## Computed elastic constant C44 and elastic constant C11 in crystals of three elements

I ran PET-OMat-S calculations in UPET 0.3.1 for 12 crystals of three elements, and the table gives the resulting elastic constant C44 and elastic constant C11.

| crystal | C44 (GPa) | C11 (GPa) |
|---|---|---|
| Mg2HgTe3 (I-4m2) | 16.11 | 54.6 |
| GaTlAs2 (P4/mmm) | 4.63 | 71.5 |
| Li3GaIn (R3m) | 23.42 | 83.6 |
| NiRhPb4 (I422) | 14.51 | 102.9 |
| Mg3Pt3As4 (P-43m) | 12.05 | 104.8 |
| Al4As3P (P-43m) | 53.02 | 108.5 |
| AlMo4Se8 (F-43m) | 45.30 | 123.6 |
| V6BiSb (P-6m2) | 8.46 | 158.4 |
| Fe2CoNi (R-3m) | 45.36 | 255.9 |
| CoRuO3 (R3c) | 59.02 | 261.4 |
| Al2CoIr (Heusler) | 121.21 | 274.9 |
| Sc2HfN3 (P-3m1) | 159.56 | 435.8 |

There was a general tendency for a higher elastic constant C44 to go with a higher elastic constant C11. One exception was Li3GaIn: its elastic constant C44 was higher than that of V6BiSb (23.42 GPa against 8.46 GPa), yet its elastic constant C11 was lower (83.6 GPa against 158.4 GPa). Another exception was Mg2HgTe3. Its elastic constant C44 of 16.11 GPa was higher than the 12.05 GPa of Mg3Pt3As4, but its elastic constant C11, 54.6 GPa, was lower than the 104.8 GPa of Mg3Pt3As4.